The table below lists the shear modulus and density of 6 crystals of three elements, all calculated with PBE0 in the unnamed code.

| crystal | shear modulus (GPa) | density (g/cm³) |
|---|---|---|
| Hf3TiO8 (Immm) | 111.01 | 8.2 |
| ZrNiGe (half-Heusler) | 92.23 | 7.4 |
| HfTiO4 (I4_1md) | 109.02 | 7.0 |
| CaPbO3 (R-3) | 50.56 | 6.8 |
| TiNiGe (half-Heusler) | 96.29 | 6.8 |
| InSbF6 (R-3) | 3.83 | 4.1 |

A higher density usually goes with a higher shear modulus in this table. A case that does not fit is the comparison of ZrNiGe (density 7.4 g/cm³, shear modulus 92.23 GPa) with HfTiO4 (density 7.0 g/cm³, shear modulus 109.02 GPa), where the higher density is accompanied by a lower shear modulus.

The shear moduli range from 3.83 GPa for InSbF6 to 111.01 GPa for Hf3TiO8. The 3 crystals that contain titanium have a mean shear modulus of 105.44 GPa, compared with 48.87 GPa for the others.